# Crystals that contain zirconium: band gaps

Values of band gaps for 9 crystals that contain zirconium are given below. They were computed with the unnamed plane-wave code using HSEsol. Structure relaxation was carried out with PBEsol prior to the calculations reported here. The mean atomic mass is not a calculated result. It follows from the chemical formula.

| crystal | structure | mean atomic mass (u) | band gap (eV) |
|---|---|---|---|
| Ca2ZrTiO6 | P4/mmm | 31.52 | 3.109 |
| ZrTiO4 | I-4m2 | 33.85 | 3.719 |
| Sr2ZrTiO6 | P4mm | 41.03 | 3.421 |
| ZrO2 | Pca2_1 | 41.07 | 5.493 |
| ZrCrN2 | P-3m1 | 42.81 | 0.000 |
| ZrMoN2 | P-3m1 | 53.80 | 0.000 |
| ZrHf2GeO8 | Pmm2 | 54.07 | 2.429 |
| Zr3HfN4 | P4/mmm | 63.52 | 0.000 |
| ZrWN2 | P-3m1 | 75.77 | 0.000 |

Mean band gap: 3.634 eV for the 5 crystals that contain oxygen, 0.000 eV for the rest. Band gap and mean atomic mass tend to move in opposite directions across the table.

The tendency does not hold for ZrO2 compared with Ca2ZrTiO6. Although ZrO2 has the larger band gap (5.493 eV, against 3.109 eV for Ca2ZrTiO6), its mean atomic mass of 41.07 u is higher than the 31.52 u of Ca2ZrTiO6. The tendency also fails for ZrHf2GeO8 relative to ZrCrN2. With band gap values of 2.429 eV and 0.000 eV, ZrHf2GeO8 has the larger band gap, whereas its mean atomic mass of 54.07 u is higher than the value of 42.81 u for ZrCrN2.

These calculations do not show whether all of these crystals can be made. Some exist only on paper.